### Calculated density, mean nearest-neighbour distance and band gap for crystals of three elements

The following density, mean nearest-neighbour distance and band gap values were obtained from GPAW calculations with MS2. The set comprised 7 crystals of three elements.

```
crystal                density (g/cm³)  mean nearest-neighbour distance (Å)  band gap (eV)
NaLi2Sb (Heusler)                 3.39                                2.932          0.997
HfAu2Sn (Heusler)                14.90                                2.925          0.000
ScPd2Sn (Heusler)                 9.05                                2.821          0.000
TaPtSi (half-Heusler)            12.77                                2.575          0.000
BeSiAs2 (I-42d)                   4.11                                2.280          1.417
Ga3AlN4 (Pm-3m)                   6.55                                2.100          1.048
B2SbP (P-4m2)                     5.01                                2.065          0.891
```

A higher density mostly went together with a smaller band gap. Against the tendency, BeSiAs2 shows a higher density than NaLi2Sb (4.11 g/cm³ vs. 3.39 g/cm³), while its band gap is larger (1.417 eV vs. 0.997 eV).